**Results for crystals that contain ruthenium: volume per atom and bulk modulus**

We calculated volume per atom and bulk modulus for 12 crystals that contain ruthenium. The runs used WC in SIESTA. Results are in the table. Note on the mass column: it is taken from the formula and was not calculated.

| crystal | volume per atom (Å³) | bulk modulus (GPa) | mean atomic mass (u) |
|---|---|---|---|
| Pd3Ru (Cu3Au type) | 14.297 | 239.0 | 105.1 |
| RuWO4 (Cmmm) | 10.807 | 282.7 | 58.2 |
| RuO2 (rutile) | 10.382 | 287.4 | 44.4 |
| HfRuTe (half-Heusler) | 20.469 | 151.9 | 135.7 |
| HfRu (CsCl type) | 16.594 | 218.4 | 139.8 |
| ZrRuTe (half-Heusler) | 20.769 | 153.6 | 106.6 |
| ScRu (CsCl type) | 16.006 | 160.2 | 73.0 |
| Ni3Ru (Cu3Au type) | 11.197 | 255.3 | 69.3 |
| FeRuS4 (P2/m) | 14.266 | 174.0 | 47.5 |
| Pt3Ru (Cu3Au type) | 14.682 | 305.7 | 171.6 |
| FeRuSe4 (P2/m) | 17.485 | 143.3 | 78.8 |
| Al2NiRu (P4/mmm) | 12.641 | 197.2 | 53.4 |

The bulk modulus ranges from 143.3 GPa for FeRuSe4 to 305.7 GPa for Pt3Ru. Sorting by bulk modulus roughly reverses the order by volume per atom. A higher bulk modulus mostly means a smaller volume per atom. An exception: Pt3Ru has a higher bulk modulus than Ni3Ru (305.7 GPa, 255.3 GPa), but a larger volume per atom (14.682 Å³, 11.197 Å³).